Survey of crystals that contain lithium: minimum direct gaps

For 13 crystals that contain lithium, the minimum direct gaps were calculated with LDA, using Elk. The table collects the results. All calculations start from structures that had been relaxed with PBEsol. Unlike the other columns, the mean atomic mass comes from the chemical formula, not from the calculations.

```
crystal                     mean atomic mass (u)  minimum direct gap (eV)
Li3N (P6/mmm)                                  9                     1.41
LiMgP (half-Heusler)                          21                     2.34
LiCoO2 (R-3m)                                 24                     0.95
Na2LiInF6 (Fm-3m)                             28                     4.80
Li2SnN2 (P-3m1)                               32                     2.29
LiZnP (half-Heusler)                          34                     1.50
LiAgCl2 (P4/mmm)                              46                     1.96
LiAgS (half-Heusler)                          49                     0.19
LiZnAs (half-Heusler)                         49                     0.55
LiCdP (half-Heusler)                          50                     0.55
BaLiCl3 (cubic perovskite)                    50                     4.10
KLiTe (P4/nmm)                                58                     2.35
LiAgTe (half-Heusler)                         81                     0.22
```

The mean atomic mass does not follow the minimum direct gap in any clear way within this set. Averaged over the 3 crystals that contain silver, the minimum direct gap is 0.79 eV. For the remaining crystals it is 2.08 eV.